The table lists minimum direct gap, surface energy and ionisation energy for 8 films that contain oxygen, all calculated with PBE in VASP 6.6.1.

```json
[
  {"crystal": "TiO2(001)", "crystal structure": "rutile", "film": "5.9 Å", "minimum direct gap (eV)": 2.717, "surface energy (J/m²)": 0.87, "ionisation energy (eV)": 6.881},
  {"crystal": "TaNbO5(010)", "crystal structure": "Cm", "film": "7.7 Å", "minimum direct gap (eV)": 2.855, "surface energy (J/m²)": 0.60, "ionisation energy (eV)": 6.482},
  {"crystal": "HfO2(110)", "crystal structure": "I4_1/amd", "film": "4.2 Å", "minimum direct gap (eV)": 2.758, "surface energy (J/m²)": 1.82, "ionisation energy (eV)": 5.351},
  {"crystal": "Lu2O3(0001)", "crystal structure": "P-3m1", "film": "17.3 Å", "minimum direct gap (eV)": 3.946, "surface energy (J/m²)": 0.74, "ionisation energy (eV)": 6.590},
  {"crystal": "Sc2TaNbO8(010)", "crystal structure": "Cmmm", "film": "10.4 Å", "minimum direct gap (eV)": 1.970, "surface energy (J/m²)": 0.45, "ionisation energy (eV)": 7.036},
  {"crystal": "ZnSiO3(100)", "crystal structure": "C2/m", "film": "19.9 Å", "minimum direct gap (eV)": 1.427, "surface energy (J/m²)": 1.47, "ionisation energy (eV)": 6.427},
  {"crystal": "AlGaO3(100)", "crystal structure": "C2/m", "film": "15.7 Å", "minimum direct gap (eV)": 2.665, "surface energy (J/m²)": 0.62, "ionisation energy (eV)": 6.896},
  {"crystal": "TaNO(001)", "crystal structure": "P2_1/c", "film": "5.2 Å", "minimum direct gap (eV)": 1.873, "surface energy (J/m²)": 1.33, "ionisation energy (eV)": 6.410}
]
```

Of all entries, HfO2(110) shows the highest surface energy (1.82 J/m²) and Sc2TaNbO8(010) the lowest (0.45 J/m²). There is a general tendency here for a higher ionisation energy to go with a lower surface energy. TiO2(001) goes against this: its ionisation energy is higher than that of TaNbO5(010) (6.881 eV against 6.482 eV), yet its surface energy of 0.87 J/m² is higher than the 0.60 J/m² of TaNbO5(010).